Table of densities of states near the Fermi level for crystals of three elements

For 9 crystals of three elements we calculated densities of states near the Fermi level with r2SCAN, using GPAW 26.7.0, and collected the results in the table. Structural relaxation was done beforehand, with PBEsol. The mean atomic mass is not a result of the calculations. It follows directly from the formula.

| crystal | DOS within 0.2 eV of the Fermi level (states/eV per atom) | mean atomic mass (u) |
|---|---|---|
| Y3SnC (Pm-3m) | 0.414 | 79.5 |
| TiTaS4 (Cmmm) | 0.468 | 59.5 |
| ZrNiGe2 (Pmn2_1) | 0.371 | 73.8 |
| Al2CuIr (P-6m2) | 0.535 | 77.4 |
| TaVS5 (Pm) | 0.382 | 56.0 |
| Sr3Al2Sn2 (Immm) | 0.273 | 79.2 |
| AlCuPt (Imma) | 0.357 | 95.2 |
| LaPd2Ge2 (I4/mmm) | 0.501 | 99.4 |
| ZnAl4Pd (R-3m) | 0.282 | 46.6 |

Sorting the crystals by mean atomic mass leaves the densities of states near the Fermi level without a clear trend. Al2CuIr tops the table in density of states near the Fermi level with 0.535 states/eV per atom, while Sr3Al2Sn2 comes last with 0.273 states/eV per atom.